The table below lists distance to the site's neighbours and change in volume per atom for 10 sulfur-doped crystals, all calculated with PET-MAD-S 1.6 in UPET 0.3.1.

| crystal | crystal structure | defect | mean distance to neighbours (Å) | change in volume (%) |
|---|---|---|---|---|
| InN | rock salt | S-doped, cell of 32 atoms | 2.52 | 3.58 |
| Mn2B | I4/mcm | S-doped, cell of 24 atoms | 2.21 | 1.99 |
| Al2Ga2PN3 | P3m1 | S-doped, cell of 32 atoms | 2.30 | 0.12 |
| Ga2SbAs | R3m | S-doped, cell of 28 atoms | 2.57 | 0.52 |
| In2AsP | Cm | S-doped, cell of 24 atoms | 2.68 | 0.55 |
| Al3As2P | I-4m2 | S-doped, cell of 30 atoms | 2.46 | -0.04 |
| MgHgSe2 | P-4m2 | S-doped, cell of 32 atoms | 2.54 | -0.88 |
| OsAsP | Pmn2_1 | S-doped, cell of 24 atoms | 2.41 | -0.81 |
| Se | Pm-3m | S-doped, cell of 64 atoms | 2.80 | -0.31 |
| MoP | WC type | S-doped, cell of 36 atoms | 2.45 | 0.06 |

Of all entries, S-doped InN shows the largest change in volume per atom, 3.58 %, and S-doped MgHgSe2 the smallest, -0.88 %. For these crystals, knowing the distance to the site's neighbours tells you little about the change in volume per atom. Between S-doped InN and S-doped MgHgSe2 there is little difference in distance to the site's neighbours (2.52 Å vs. 2.54 Å), but a clear one in change in volume per atom (3.58 % vs. -0.88 %).